### Calculated values: formation energy and mean nearest-neighbour distance of crystals that contain titanium

Listed below are the formation energy and mean nearest-neighbour distance of 14 crystals that contain titanium. All values were calculated with r2SCAN in the unnamed code.

| crystal | structure | formation energy (eV/atom) | mean nearest-neighbour distance (Å) |
|---|---|---|---|
| Zr3TiO8 | Pmmm | −3.5031 | 2.14 |
| Ca2ZrTiO6 | I4/m | −3.4708 | 2.06 |
| TiSn2O6 | C2 | −2.2203 | 1.92 |
| Ti3GeN4O2 | P1 | −1.6648 | 1.82 |
| TiTaN2 | I4_1/amd | −1.5063 | 2.14 |
| TiC3O8 | C2 | −1.4818 | 1.41 |
| Ti3InN2 | P6_3/mmc | −1.4521 | 2.23 |
| TiTa2N3 | Amm2 | −1.3928 | 2.19 |
| HfTi3Ge2 | I4mm | −0.6725 | 2.69 |
| TiSi | Cmmm | −0.5375 | 2.64 |
| Ti2AlMo | P4/mmm | −0.3707 | 2.73 |
| TiAu4Pt4 | Cm | −0.3156 | 2.74 |
| TiAl2 | P-3m1 | −0.1591 | 2.83 |
| TiNi2B | Heusler | −0.1533 | 2.38 |

The mean nearest-neighbour distance ranges from 1.41 Å for TiC3O8 to 2.83 Å for TiAl2. In general, the mean nearest-neighbour distance is larger for crystals whose formation energy is higher. TiC3O8 runs against this tendency: its formation energy is higher than that of Zr3TiO8 (−1.4818 eV/atom vs. −3.5031 eV/atom), but its mean nearest-neighbour distance is smaller (1.41 Å vs. 2.14 Å). The same holds for TiNi2B and Ti2AlMo: although the formation energy of TiNi2B (−0.1533 eV/atom) is higher than that of Ti2AlMo (−0.3707 eV/atom), the mean nearest-neighbour distance of TiNi2B (2.38 Å) is smaller than that of Ti2AlMo (2.73 Å).